Table of minimum direct gaps for crystals of space group Imm2 that contain arsenic

We computed the minimum direct gaps of 17 crystals of space group Imm2 that contain arsenic at the GLLB-SC level in GPAW, and the table gathers the values. Before the calculations reported here, each structure was relaxed with PBEsol. We include the mean atomic mass for reference. It is obtained from the formula, not computed.

| crystal | mean atomic mass (u) | minimum direct gap (eV) |
|---|---|---|
| Al4GaAs5 | 55 | 2.528 |
| Ga5As3P2 | 64 | 1.738 |
| Al2GaAsP2 | 43 | 2.583 |
| In2BSbAs2 | 85 | 0.315 |
| Ga3AsP2 | 58 | 2.308 |
| AlGa2As2P | 58 | 2.000 |
| AlIn2AsP2 | 66 | 2.062 |
| Al2BAs3 | 48 | 1.632 |
| Al2GaAs2P | 51 | 2.534 |
| Ga3SbAsP | 73 | 0.744 |
| Al3AsP2 | 36 | 2.682 |
| Ga3As2P | 65 | 1.635 |
| Al2InAsP2 | 51 | 2.218 |
| GaIn2AsP2 | 73 | 1.272 |
| Ga3SbAs2 | 80 | 0.377 |
| Ga2InAsP2 | 65 | 1.468 |
| Al2InAs3 | 66 | 2.099 |

At the top end of the minimum direct gap values sits Al3AsP2 with 2.682 eV. At the bottom end is In2BSbAs2 with 0.315 eV. Crystals with a higher mean atomic mass mostly show a smaller minimum direct gap, although not every pair need follow this. The trend does not hold for Al2InAs3 and Al2BAs3. Although the mean atomic mass of Al2InAs3 is higher (66 u versus 48 u), its minimum direct gap (2.099 eV) is larger than that of Al2BAs3 (1.632 eV). Averaged over the 3 crystals that contain antimony, the minimum direct gap is 0.479 eV. For the remaining crystals it is 2.054 eV.